For 20 crystals of space group R3m I calculated the elastic constant C12, Young's modulus, Debye temperature and Poisson's ratio with PET-OMAD-S, using UPET. The results are in the table below.

| crystal | C12 (GPa) | Young's modulus (GPa) | elastic Debye temperature (K) | Poisson's ratio |
|---|---|---|---|---|
| ZnHgS2 | 46.4 | 60.9 | 227.82 | 0.3447 |
| Zn2TeSe | 36.6 | 63.7 | 237.89 | 0.3049 |
| Hg5Te4Se | 34.4 | 31.3 | 125.12 | 0.3761 |
| AlInAs2 | 40.3 | 74.1 | 277.37 | 0.2927 |
| InBAs2 | 40.9 | 83.6 | 291.55 | 0.2979 |
| TiRuCN | 205.3 | 213.4 | 509.24 | 0.3625 |
| HfTaVC2 | 99.4 | 323.5 | 476.85 | 0.2387 |
| Zn2TeS | 38.4 | 66.3 | 258.08 | 0.3098 |
| Sc2AlIn2N5 | 120.6 | 299.0 | 651.27 | 0.2404 |
| SnPb4Te4Se | 22.5 | 52.6 | 167.10 | 0.2933 |
| Al3GaAs3P | 44.0 | 94.7 | 369.02 | 0.2727 |
| Mg3CdSeS3 | 43.7 | 42.1 | 258.28 | 0.3698 |
| Mg6HgTe7 | 34.4 | 25.6 | 151.07 | 0.3938 |
| Si7SnC8 | 107.0 | 364.8 | 925.78 | 0.1949 |
| LuYBiAs | 36.6 | 73.2 | 201.87 | 0.2995 |
| NbVCO | 164.3 | 200.8 | 501.92 | 0.3509 |
| Mg2BeCd2Te5 | 29.8 | 37.0 | 178.32 | 0.3450 |
| MgSe | 42.7 | 29.3 | 203.13 | 0.3937 |
| Ge3Pb | 34.2 | 49.5 | 188.06 | 0.3267 |
| Ga5Sb4As | 32.6 | 69.3 | 244.16 | 0.2727 |

As a rule, the higher the Poisson's ratio, the lower the Young's modulus, although the trend is not strict. One case against the trend: for TiRuCN the Poisson's ratio is 0.3625 and the Young's modulus is 213.4 GPa, for SnPb4Te4Se the Poisson's ratio is 0.2933 and the Young's modulus is 52.6 GPa. The higher Poisson's ratio here comes with the higher Young's modulus.

Of the entries, 4 contain magnesium. Their mean Poisson's ratio is 0.3756, while the other crystals come to 0.2986. Of all entries, Mg6HgTe7 has the highest Poisson's ratio, at 0.3938, and Si7SnC8 has the lowest, at 0.1949. For NbVCO the Poisson's ratio is 0.3509 and for Mg2BeCd2Te5 it is 0.3450, nearly the same, while the Young's modulus is 200.8 GPa for NbVCO and 37.0 GPa for Mg2BeCd2Te5.